# Table of Poisson's ratio, Fermi velocity and shear modulus for crystals of two elements

Below are 15 crystals of two elements with their Poisson's ratio, Fermi velocity and shear modulus, all computed with r2SCAN using VASP.

```
crystal             Poisson's ratio  mean Fermi velocity (×10⁵ m/s)  shear modulus (GPa)
ScAl (CsCl type)               0.26                             5.1                 46.6
NbCo3 (Cu3Au type)             0.26                             3.0                145.1
NbSi (Cmmm)                    0.29                             7.9                 85.1
TaPt (P4/mmm)                  0.30                             6.6                125.4
TiN (P6_3/mmc)                 0.31                             5.0                105.7
Al3Cu (C2/m)                   0.31                            11.4                 45.7
TiN (zinc blende)              0.31                             5.5                 91.6
GeSn (rock salt)               0.33                            13.4                 25.1
TaRh (P4/mmm)                  0.35                             6.3                 87.3
TiGe (rock salt)               0.37                             4.0                 35.0
Pd3Pt (Cu3Au type)             0.39                             2.8                 48.7
MgCd (P4/mmm)                  0.39                            12.9                 11.2
AuPt3 (Cu3Au type)             0.39                             4.3                 54.4
ThRh (Cmcm)                    0.41                             6.1                 22.7
PdSe (P4_2/mmc)                0.43                             2.3                 14.1
```

Of all entries, NbCo3 reaches the highest shear modulus, 145.1 GPa, while MgCd has the lowest shear modulus, 11.2 GPa. Crystals with a higher shear modulus tend to have a lower Poisson's ratio. The tendency fails for TiN (P6_3/mmc) compared with ScAl. Its shear modulus is higher (105.7 GPa against 46.6 GPa), but its Poisson's ratio is higher (0.31 against 0.26).